Crystals with the Heusler structure: calculated lattice parameter a and minimum optical phonon frequency

I ran PET-OMat-S calculations in UPET 0.3.1 for 12 crystals with the Heusler structure and collected their lattice parameter a and minimum optical phonon frequency in the table below.

\begin{tabular}{lrr}
\hline
crystal & a (Å) & min. optical phonon at Γ (cm⁻¹) \\
\hline
Ni2AgSi & 5.862 & 164 \\
GaCu2Ir & 5.969 & 119 \\
TiCr2Mo & 6.025 & 218 \\
TiCo2Sn & 6.084 & 193 \\
NiPt2Ru & 6.136 & 95 \\
VNi2Pb & 6.151 & 106 \\
TiAl2Pt & 6.241 & 129 \\
TiAl2Ag & 6.400 & 147 \\
NiAg2Sn & 6.521 & 95 \\
CuAg2Sn & 6.612 & 82 \\
Sc2ZnPd & 6.666 & 66 \\
Zr2HfIn & 7.087 & 102 \\
\hline
\end{tabular}

I see a tendency for the minimum optical phonon frequency to run against the lattice parameter a: where the lattice parameter a is larger, the minimum optical phonon frequency is mostly lower. One exception is TiAl2Ag: its lattice parameter a is larger than that of NiPt2Ru (6.400 Å against 6.136 Å), yet its minimum optical phonon frequency is higher (147 cm⁻¹ against 95 cm⁻¹). I find the highest minimum optical phonon frequency for TiCr2Mo, 218 cm⁻¹, and the lowest minimum optical phonon frequency for Sc2ZnPd, 66 cm⁻¹.